With PET-OMAD-S in UPET 0.3.1, the elastic constant C12, longitudinal speed of sound and volume per atom were calculated for 17 crystals that contain silicon. The results are listed in the table.

| crystal | C12 (GPa) | longitudinal speed of sound (km/s) | volume per atom (Å³) |
|---|---|---|---|
| SiGe5N8 (I-4) | 159.3 | 7.859 | 10.995 |
| Ni4Si3Ge (R3) | 136.4 | 5.536 | 11.548 |
| TaBeSi (P6_3/mmc) | 128.9 | 5.921 | 12.679 |
| BaSiF6 (R-3m) | 38.1 | 4.545 | 13.033 |
| VW4Si10 (I4/mmm) | 125.7 | 6.891 | 13.215 |
| NbV4Si3 (I4/mcm) | 96.3 | 7.391 | 13.404 |
| Zr2Ta3Si2C3 (R3m) | 114.9 | 5.230 | 13.942 |
| ZrNbSiC (R3m) | 104.8 | 6.154 | 14.764 |
| MoSiAs (P4/nmm) | 150.8 | 5.858 | 15.075 |
| Ta6Si2B (P-62m) | 138.5 | 4.978 | 15.132 |
| RuWSi (half-Heusler) | 205.4 | 5.418 | 15.944 |
| InAg6Si (P4/mmm) | 95.6 | 3.690 | 16.910 |
| SnSiO4 (I-4) | −5.4 | 3.534 | 17.803 |
| Si3Ge7 (R3m) | 42.5 | 5.335 | 21.814 |
| SrSi2 (P4_132) | 45.3 | 5.335 | 22.778 |
| NaInSi (P4/nmm) | 31.8 | 3.658 | 24.392 |
| SiSe2 (I-42d) | −2.0 | 3.172 | 25.373 |

The longitudinal speed of sound ranges from 3.172 km/s for SiSe2 to 7.859 km/s for SiGe5N8. On the whole, the volume per atom is smaller in crystals whose longitudinal speed of sound is higher. The trend is not without exceptions. MoSiAs is an exception. Its longitudinal speed of sound is higher than that of BaSiF6 (5.858 km/s against 4.545 km/s). Yet its volume per atom, 15.075 Å³, is larger than that of BaSiF6, 13.033 Å³. The longitudinal speed of sound is almost equal for RuWSi (5.418 km/s) and Si3Ge7 (5.335 km/s). The volume per atom, however, is 15.944 Å³ for RuWSi and 21.814 Å³ for Si3Ge7.